For 17 point defects in crystals that contain titanium, the table gives the density of states near the Fermi level and defect formation energy as calculated in VASP 6.6.1 at the PBEsol level.

| crystal | crystal structure | defect | DOS within 0.4 eV of the Fermi level (states/eV per atom) | defect formation energy (eV) |
|---|---|---|---|---|
| Ti | fcc | B interstitial, cell of 28 atoms | 1.48 | -0.513 |
| TiCdNi | P-62m | Ni vacancy (next to 3 Cd, 2 Ni and 6 Ti), cell of 26 atoms | 0.98 | 1.859 |
| Ti5Te4 | I4/m | Ti-on-Te antisite, cell of 27 atoms | 0.90 | 4.452 |
| TiNbRu2 | Heusler | Ti-on-Ru antisite, cell of 32 atoms | 0.77 | -0.271 |
| TiS | NiAs type | S interstitial, cell of 37 atoms | 0.59 | 3.683 |
| TiZnTe4 | P2/m | Zn vacancy, cell of 23 atoms | 0.54 | 0.841 |
| Ti2AlN | P6_3/mmc | Al-on-N antisite, cell of 32 atoms | 0.45 | 8.965 |
| TiNbAlC | P-3m1 | Nb vacancy, cell of 31 atoms | 0.43 | 4.470 |
| Ti2NbAl12Mo | Pmmm | Mo-on-Al antisite (site 6 of 6), cell of 32 atoms | 0.38 | 1.587 |
| TiNbCN | P4/mmm | Nb vacancy, cell of 31 atoms | 0.37 | 4.905 |
| TiN | NiAs type | Ti vacancy, cell of 47 atoms | 0.36 | 1.057 |
| Ti2WSi6 | C222 | W vacancy, cell of 35 atoms | 0.34 | 3.641 |
| TiNbSi4 | Amm2 | Nb vacancy, cell of 29 atoms | 0.31 | 1.855 |
| ScTiH4 | R-3m | Sc-on-Ti antisite, cell of 24 atoms | 0.28 | -0.496 |
| TiTaC2 | R-3m | Ti-on-Ta antisite, cell of 28 atoms | 0.28 | -0.525 |
| Ti3WC4 | R-3m | W vacancy, cell of 31 atoms | 0.26 | 4.486 |
| TiC | rock salt | Ti vacancy, cell of 31 atoms | 0.25 | 9.079 |

The defect formation energy is highest for the Ti vacancy in TiC, at 9.079 eV, and lowest for the Ti-on-Ta antisite in TiTaC2, at -0.525 eV. In this table the defect formation energy and the density of states near the Fermi level show no clear relation. With a defect formation energy of 4.452 eV for the Ti-on-Te antisite in Ti5Te4 and 4.486 eV for the W vacancy in Ti3WC4, the two are close, yet their densities of states near the Fermi level differ: 0.90 states/eV per atom against 0.26 states/eV per atom. All defects here are neutral, and their energies are for atoms exchanged with the pure elements.